# Values of shear modulus, elastic constant C11 and elastic constant C12 in a set of crystals that contain gallium

For 11 crystals that contain gallium, the shear modulus, elastic constant C11 and elastic constant C12 were calculated with PBEsol using the unnamed plane-wave code, and the results are collected below.

```
crystal     structure  shear modulus (GPa)  C11 (GPa)  C12 (GPa)
ScGaAs2O8         P-4                10.42         38       -4.3
AlGaBi2         I-42d                21.44         62       32.6
AlGaBiP          P3m1                25.62         93       44.8
ThGa12          Fm-3m                22.13         74       57.6
Zr2GaC       P6_3/mmc                93.04        280       76.9
Ti2GaN            R3m               117.75        328       81.0
ThGaSi          I-4m2                51.32        153       85.2
Ga2AgAuO4       P-6m2                52.76        248       96.9
AlGaInN3       P6_3mc                83.09        284      112.8
Sc3GaIn2N6       P3m1                44.30        229      127.0
AlGaCO           P3m1                58.27        286      153.7
```

In most cases, the higher the elastic constant C11, the higher the shear modulus. Exceptions exist. One is AlGaCO, whose elastic constant C11 of 286 GPa is higher than the 280 GPa of Zr2GaC, while its shear modulus of 58.27 GPa is lower than the 93.04 GPa of Zr2GaC. A mean shear modulus of 81.71 GPa holds for the 3 crystals that contain nitrogen, compared with 41.88 GPa for the remaining ones. The highest shear modulus in the table belongs to Ti2GaN (117.75 GPa), the lowest shear modulus to ScGaAs2O8 (10.42 GPa).

Whether each of these crystals can actually be made is not settled by such calculations, and some are known only in theory.